**Summary of electron affinity, band gap and ionisation energy for films that contain tellurium**

For 18 films that contain tellurium, the electron affinity, band gap and ionisation energy were calculated in VASP with LAK, and the table collects the results. The geometries used here came from an earlier relaxation with PBEsol.

```
crystal	crystal structure	film	electron affinity (eV)	band gap (eV)	ionisation energy (eV)
MgCd4Te2Se3(11-20)	R3m	8.8 Å	3.74	2.096	5.8
Zn5TeSeS3(100)	Imm2	3.9 Å	2.97	2.214	5.2
PbTe(001)	rock salt	6.4 Å	2.82	1.643	4.5
CaTe(110)	rock salt	8.9 Å	2.57	2.074	4.6
Ge2Sb2Te5(010)	Cm	6.0 Å	3.76	0.399	4.2
Sn3Te2Se(10-10)	P-3m1	15.1 Å	3.87	0.214	4.1
CdPbTeSe(11-20)	P3m1	9.2 Å	3.24	1.711	5.0
MgZn2CdTe4(010)	Cm	4.4 Å	2.87	2.747	5.6
Cd5Te2SeS2(11-20)	R3m	4.3 Å	3.46	2.408	5.9
GaTlTe2(101)	I4/mcm	5.3 Å	3.88	1.086	5.0
ZnCdTeSe(11-20)	P3m1	4.3 Å	3.11	2.831	5.9
CdHgTeS(11-20)	P3m1	8.7 Å	4.24	1.440	5.7
HgCdTe2(11-20)	R3m	6.9 Å	3.85	1.306	5.2
LiInTe2(11-20)	P3m1	9.0 Å	4.13	1.657	5.8
Pb5TeSe2S2(11-20)	R-3m	8.6 Å	3.33	1.459	4.8
RbHfAgTe3(010)	P2_1/m	12.5 Å	3.55	1.236	4.8
In2TeS(100)	Pmn2_1	8.4 Å	4.35	1.171	5.5
MgTe(11-20)	–	9 Å, Te at the surface	2.76	3.459	6.2
```

As a tendency, crystals with a higher ionisation energy also showed a larger band gap. A counterexample was In2TeS(100) compared with CaTe(110). Its ionisation energy of 5.5 eV exceeded the 4.6 eV of CaTe(110), but its band gap of 1.171 eV was smaller than the 2.074 eV of CaTe(110). The tendency also failed for GaTlTe2(101) and PbTe(001). Here GaTlTe2(101) was the crystal with the higher ionisation energy, 5.0 eV compared with 4.5 eV, and still its band gap was smaller than that of PbTe(001): 1.086 eV against 1.643 eV. Taken as a group, the 3 crystals that contain magnesium averaged 2.767 eV in band gap, the remaining ones 1.523 eV.